Here are 8 crystals that contain silver with their minimum optical phonon frequency, minimum direct gap, volume per atom and maximum zone-centre phonon frequency without LO shift. None of these numbers were measured. They come from PBE+D3(BJ) calculations run in CP2K.

| crystal | min. optical phonon at Γ (cm⁻¹) | minimum direct gap (eV) | volume per atom (Å³) | max. phonon at Γ, no LO shift (cm⁻¹) |
|---|---|---|---|---|
| Ba2AgSb (Heusler) | 61.49 | 0.5 | 34.9 | 96 |
| Cs2InAgCl6 (Fm-3m) | 39.75 | 0.9 | 29.2 | 271 |
| AgAsS2 (R-3m) | 78.17 | 1.1 | 18.5 | 269 |
| AlAgSe2 (I-42d) | 19.43 | 1.2 | 24.5 | 362 |
| RbAgBr2 (P-3m1) | 53.00 | 2.2 | 31.1 | 117 |
| RbAgI2 (P-3m1) | 47.07 | 2.2 | 36.8 | 102 |
| RbAgCl2 (P-3m1) | 50.67 | 2.5 | 27.4 | 179 |
| Ag2BrCl (P4/mmm) | 28.78 | 2.8 | 22.3 | 161 |

At the top for maximum zone-centre phonon frequency without LO shift stands AlAgSe2, with 362 cm⁻¹. At the bottom stands Ba2AgSb, with 96 cm⁻¹. In most cases, the crystal with the higher maximum zone-centre phonon frequency without LO shift has the smaller volume per atom.

The tendency does not hold for Cs2InAgCl6 and Ag2BrCl. With 271 cm⁻¹ against 161 cm⁻¹, Cs2InAgCl6 has the higher maximum zone-centre phonon frequency without LO shift, but with 29.2 Å³ against 22.3 Å³, its volume per atom is larger. The maximum zone-centre phonon frequency without LO shift drops steadily in the series RbAgCl2 179 cm⁻¹, RbAgBr2 117 cm⁻¹, RbAgI2 102 cm⁻¹. Each step replaces one element with the next one down the same group. Group the crystals by whether they contain rubidium. The 3 that do have a mean maximum zone-centre phonon frequency without LO shift of 133 cm⁻¹. The others have 232 cm⁻¹.